This table reports the minimum direct gaps of 8 crystals that contain tellurium, calculated with LDA using Quantum ESPRESSO. For every crystal, the structure entering these calculations had first been relaxed with PBE. The mean atomic mass is not a calculated result but follows directly from the chemical formula.

| crystal | mean atomic mass (u) | minimum direct gap (eV) |
|---|---|---|
| Pb5Te4S (I4/mmm) | 157.85 | 0.4 |
| Pb2TeSe (R-3m) | 155.24 | 0.5 |
| Pb8Te3Se3S2 (Pm) | 146.34 | 0.9 |
| GeTe (R3m) | 100.11 | 0.7 |
| ZnBeTeS (R3m) | 58.51 | 0.8 |
| KLiTe (P4/nmm) | 57.88 | 2.2 |
| Na2Te (P6_3/mmc) | 57.86 | 0.8 |
| Na2Te (antifluorite) | 57.86 | 1.8 |

In most cases, a larger minimum direct gap goes together with a lower mean atomic mass. One deviation concerns Pb8Te3Se3S2 and ZnBeTeS, where the minimum direct gap is larger for Pb8Te3Se3S2 (0.9 eV, compared with 0.8 eV for ZnBeTeS) but the mean atomic mass of Pb8Te3Se3S2 (146.34 u) is higher than that of ZnBeTeS (58.51 u). Splitting the table into the 3 crystals that contain lead and the rest gives mean values of minimum direct gap of 0.6 eV and 1.3 eV, respectively.